Crystals of space group Imm2 that contain oxygen: volume per atom and effective hole mass

For 6 crystals of space group Imm2 that contain oxygen we calculated volume per atom and effective hole mass with optB88-vdW, using SIESTA 5.4.2, and collected the results in the table. The mean atomic mass needs no calculation, since the formula already fixes it.

```
crystal,volume per atom (Å³),hole mass (mₑ),mean atomic mass (u)
Sn2Pb4Bi2O13,16.1,1.8,80.6
Ta2Sn2Pb4O13,14.9,1.4,77.9
Sn2Pb4Sb2O13,15.1,3.5,72.3
Sn2Pb4P2O13,13.1,0.9,63.6
Mg2Cd3O5,14.9,1.5,46.6
Mg2Zn3O5,12.2,1.2,32.5
```

Of all entries, Sn2Pb4Sb2O13 has the largest effective hole mass (3.5 mₑ) and Sn2Pb4P2O13 the smallest effective hole mass (0.9 mₑ). The effective hole mass and the volume per atom tend to rise together: a larger effective hole mass usually comes with a larger volume per atom. An exception appears with Sn2Pb4Sb2O13 (effective hole mass 3.5 mₑ, volume per atom 15.1 Å³) and Sn2Pb4Bi2O13 (effective hole mass 1.8 mₑ, volume per atom 16.1 Å³): the crystal with the larger effective hole mass, Sn2Pb4Sb2O13, has the smaller volume per atom.